The data set covers 9 molybdenum vacancies. For each crystal it gives density of states near the Fermi level, defect formation energy, maximum shift of a host atom and outward shift of the neighbours, calculated with PBEsol using the unnamed plane-wave code.

```
crystal,crystal structure,defect,DOS within 0.4 eV of the Fermi level (states/eV per atom),defect formation energy (eV),max. shift of a host atom (Å),mean outward shift of neighbours (Å)
V3Mo5,Im-3m,"Mo vacancy (next to 2 Mo and 6 V), cell of 31 atoms",0.790,3.802,0.06,-0.03
TaMo,Cmmm,"Mo vacancy, cell of 31 atoms",0.786,3.735,0.06,-0.04
TiCo3Rh3Mo,P4mm,"Mo vacancy, cell of 31 atoms",1.105,3.587,0.06,-0.04
Ta4WMo5,P4/mmm,"Mo vacancy (site 1 of 3), cell of 39 atoms",0.653,3.501,0.02,-0.02
WMo,C2/m,"Mo vacancy (next to 4 Mo and 4 W), cell of 23 atoms",0.581,3.357,0.04,-0.01
ZrHf3Mo8,R3m,"Mo vacancy (site 2 of 4), cell of 35 atoms",0.725,3.329,0.11,-0.09
CrMoCN,P-6m2,"Mo vacancy, cell of 31 atoms",0.378,3.148,0.06,0.00
Al8Mo3,C2/m,"Mo vacancy (11-fold site), cell of 32 atoms",0.288,1.257,0.20,-0.01
NbMo3As4,Pm,"Mo vacancy (site 1 of 3), −1% biaxial strain in the (001) plane, cell of 31 atoms",0.515,0.892,0.17,-0.09
```

The defect formation energy ranges from 0.892 eV for the Mo vacancy in NbMo3As4 to 3.802 eV for the Mo vacancy in V3Mo5. A higher density of states near the Fermi level tends to go with a higher defect formation energy. The Mo vacancy in TiCo3Rh3Mo and the Mo vacancy in V3Mo5 run against this tendency. The density of states near the Fermi level of the Mo vacancy in TiCo3Rh3Mo is higher, at 1.105 states/eV per atom against 0.790 states/eV per atom. Yet its defect formation energy is lower, at 3.587 eV against 3.802 eV.